The table lists the formation energy and volume per atom of 8 crystals of three elements, calculated with SevenNet-l3i5+D3(BJ) in SevenNet 0.13.0.

```
crystal          formation energy (eV/atom)  volume per atom (Å³)
ZrTiO4 (I-4m2)                       -3.175                 13.11
ZrSi3O8 (Cmmm)                       -2.705                  9.16
ScInO3 (R32)                         -2.610                 12.40
Li8SnO6 (R-3)                        -1.998                  8.67
AlAsO4 (P3_221)                      -1.988                 13.69
MgZn5O6 (R3)                         -1.661                 12.11
ZnGeO3 (R3c)                         -1.559                  9.77
InH3O3 (P6_3/m)                      -1.175                  9.39
```

We found no systematic connection between the formation energy and the volume per atom here. The volume per atom of Li8SnO6 (8.67 Å³) and that of AlAsO4 (13.69 Å³) differed clearly, although their formation energy was nearly the same, at -1.998 eV/atom and -1.988 eV/atom.